Table of surface energy, net spin moment per atom and work function for films with (010) faces

Calculations with PBE in the unnamed plane-wave code gave the surface energy, net spin moment per atom and work function shown below for 8 films with (010) faces.

| crystal | crystal structure | film | surface energy (J/m²) | net moment per atom (μB) | work function (eV) |
|---|---|---|---|---|---|
| TiVO4(010) | Cmmm | 13.1 Å | 0.2 | 0.2 | 5.4 |
| FeCoB2(010) | P2_1/m | 7.5 Å | 3.0 | 0.3 | 5.1 |
| VFeB2(010) | Amm2 | 7.5 Å | 3.6 | 0.4 | 4.4 |
| Mn2WB4(010) | Immm | 4.6 Å | 3.2 | 0.6 | 5.0 |
| Co9Cu(010) | Amm2 | 12.5 Å | 2.5 | 1.5 | 4.5 |
| FeNi(010) | Cmmm | 10.8 Å | 2.2 | 1.7 | 4.6 |
| GdScSi2(010) | Amm2 | 6.3 Å | 1.6 | 2.0 | 3.6 |
| Fe5Co(010) | Cmmm | 4.0 Å | 2.4 | 2.5 | 4.8 |

No clear relation between the net spin moment per atom and the surface energy is apparent in these data.